Silicon vacancies in crystals that contain germanium: outward shift of the neighbours and maximum shift of a host atom

The table lists the outward shift of the neighbours and maximum shift of a host atom of 6 silicon vacancies in crystals that contain germanium, as calculated with Tersoff in LAMMPS.

| crystal | crystal structure | defect | mean outward shift of neighbours (Å) | max. shift of a host atom (Å) |
|---|---|---|---|---|
| SiGe | P3m1 | Si vacancy (site 1 of 6), cell of 47 atoms | 0.12 | 0.2 |
| Si11Ge3 | Cm | Si vacancy (site 10 of 11), cell of 55 atoms | 0.23 | 0.3 |
| Si5Ge | P3m1 | Si vacancy (site 3 of 10), cell of 47 atoms | 0.64 | 0.8 |
| Si5Ge3 | Cm | Si vacancy (site 2 of 5), cell of 31 atoms | 0.18 | 0.2 |
| SiGe5 | Imm2 | Si vacancy, cell of 29 atoms | 0.13 | 0.1 |
| Si9Ge | Cm | Si vacancy (site 8 of 9), cell of 29 atoms | 0.24 | 0.2 |

In general, the maximum shift of a host atom is larger where the outward shift of the neighbours is larger. This does not hold for every pair. The Si vacancy in SiGe5 has a larger outward shift of the neighbours than the Si vacancy in SiGe (0.13 Å against 0.12 Å), but a smaller maximum shift of a host atom (0.1 Å against 0.2 Å). The maximum shift of a host atom of the Si vacancy in Si5Ge, 0.8 Å, is the largest value in the table. At the other end, 0.1 Å is obtained for the Si vacancy in SiGe5.